## Results for crystals of space group Imm2 that contain carbon: product of resistivity and mean free path and density

Below: product of resistivity and mean free path and density for 15 crystals of space group Imm2 that contain carbon, as calculated with r2SCAN in the unnamed plane-wave code.

```
crystal   resistivity × mean free path (×10⁻¹⁶ Ω m²)  density (g/cm³)
TiTaWC3                                         8.25             11.8
NbWC2                                          10.04             11.4
ZrHf2CN2                                        9.77             11.2
HfTaWC3                                         9.08             14.3
ZrV2CN2                                         9.27              6.4
ZrMo2CN2                                       11.03              8.1
TaWC2                                          10.12             14.8
HfTaMoC3                                        9.80             12.1
TiTaSiC3                                       12.34              8.1
TiTaVC3                                         9.81              8.7
ZrNb2CN2                                        9.14              7.7
WMoC2                                          21.19             12.2
HfTaNbC3                                       10.13             11.7
TiTaNbC3                                        9.11              9.1
HfTaVC3                                        10.62             11.4
```

Across these crystals, the product of resistivity and mean free path showed no clear dependence on the density. Although the density was almost equal for HfTaMoC3 and WMoC2 (12.1 g/cm³, 12.2 g/cm³), the product of resistivity and mean free path was 9.80 ×10⁻¹⁶ Ω m² for HfTaMoC3 and 21.19 ×10⁻¹⁶ Ω m² for WMoC2. The mean density was 12.9 g/cm³ among the 5 crystals that contain tungsten and 9.4 g/cm³ among the rest. The density was highest for TaWC2 (14.8 g/cm³) and lowest for ZrV2CN2 (6.4 g/cm³). Calculations like these do not tell whether a crystal can be made. Some of the crystals listed exist only on paper.